# Calculated volume per atom and lattice parameter c for crystals with the wurtzite structure

Below you will find 8 crystals with the wurtzite structure, each with its volume per atom and lattice parameter c as calculated in UPET with PET-OMAD-S.

\begin{tabular}{lrr}
\hline
crystal & volume per atom (Å³) & c (Å) \\
\hline
LiF & 10.0 & 4.791 \\
CdO & 16.2 & 5.671 \\
PdSe & 21.5 & 7.045 \\
CdS & 24.8 & 6.716 \\
CdSe & 28.2 & 7.026 \\
AgI & 33.8 & 7.477 \\
CdTe & 34.3 & 7.532 \\
HgTe & 34.6 & 7.563 \\
\hline
\end{tabular}

There is a tendency for a larger volume per atom to go with a larger lattice parameter c. It is a tendency, not a strict rule. An example that does not fit is CdS, whose volume per atom of 24.8 Å³ is larger than the 21.5 Å³ of PdSe, while its lattice parameter c, at 6.716 Å, is smaller than the 7.045 Å of PdSe. Look at CdO 16.2 Å³, CdS 24.8 Å³, CdSe 28.2 Å³, CdTe 34.3 Å³, where just one element goes down the periodic table within its group. The volume per atom increases throughout. Of the crystals in the table, HgTe has the largest volume per atom (34.6 Å³) and LiF the smallest volume per atom (10.0 Å³).